For 10 crystals that contain zinc, the maximum atomic spin moments were calculated with HSE06 using the unnamed code, and the results are collected in the table. Structural relaxation had been carried out earlier with PBE, and the relaxed structures were used as given. The mean atomic mass in the table was not a result of the calculations but followed from the formula of each crystal.

<table>
<tr><th>crystal</th><th>structure</th><th>mean atomic mass (u)</th><th>max. spin moment of an atom (μB)</th></tr>
<tr><td>ZnCuO2</td><td>P-4m2</td><td>40.2</td><td>0.64</td></tr>
<tr><td>Zn5CuO6</td><td>Cm</td><td>40.5</td><td>0.79</td></tr>
<tr><td>ZnCoNiO4</td><td>Imma</td><td>35.3</td><td>0.93</td></tr>
<tr><td>ZnNiO2</td><td>P1</td><td>39.0</td><td>1.67</td></tr>
<tr><td>Zn5CoO6</td><td>Cm</td><td>40.2</td><td>2.51</td></tr>
<tr><td>MnZnNiO4</td><td>Imma</td><td>34.7</td><td>2.69</td></tr>
<tr><td>ZnCrAlS4</td><td>Imma</td><td>38.9</td><td>2.83</td></tr>
<tr><td>Zn5FeO6</td><td>Cm</td><td>39.9</td><td>3.31</td></tr>
<tr><td>MnZn5O6</td><td>Cm</td><td>39.8</td><td>4.04</td></tr>
<tr><td>MnZnS2</td><td>Cm</td><td>46.1</td><td>4.20</td></tr>
</table>

Within this set, knowing the mean atomic mass of a crystal said little about its maximum atomic spin moment. With a mean atomic mass of 40.2 u for ZnCuO2 and 39.9 u for Zn5FeO6, the two crystals were close in mean atomic mass, yet their maximum atomic spin moment came out clearly apart, at 0.64 μB and 3.31 μB.